The c-axis thermal expansion coefficient at 300 K, mean nearest-neighbour distance and Young's modulus of 10 crystals of space group R-3m were calculated with PBEsol, using VASP, and are collected in the table.

```
crystal,c-axis thermal expansion coefficient at 300 K (×10⁻⁶/K),mean nearest-neighbour distance (Å),Young's modulus (GPa)
B,2.94,1.721,466.85
TaNbC2,5.19,2.219,553.06
KScO2,15.19,2.281,167.26
KYO2,18.10,2.411,134.60
KLaO2,24.04,2.543,97.16
Li3Ga2,31.05,2.638,84.60
NaGaSe2,24.05,2.700,68.44
Ir,6.57,2.701,494.07
Li3Al2,29.71,2.715,83.32
Ca2PI,23.29,2.953,57.37
```

In most cases, the c-axis thermal expansion coefficient at 300 K is smaller where the Young's modulus is higher. Comparing Li3Ga2 with Ca2PI gives a counterexample. The Young's modulus of Li3Ga2 (84.60 GPa) exceeds that of Ca2PI (57.37 GPa), while the c-axis thermal expansion coefficient at 300 K of Li3Ga2 (31.05 ×10⁻⁶/K) is larger than that of Ca2PI (23.29 ×10⁻⁶/K).

Along KScO2 15.19 ×10⁻⁶/K, KYO2 18.10 ×10⁻⁶/K, KLaO2 24.04 ×10⁻⁶/K, where one element descends its group in the periodic table, every step raises the c-axis thermal expansion coefficient at 300 K. The smallest c-axis thermal expansion coefficient at 300 K in the table is that of B (2.94 ×10⁻⁶/K), and the largest c-axis thermal expansion coefficient at 300 K is that of Li3Ga2 (31.05 ×10⁻⁶/K).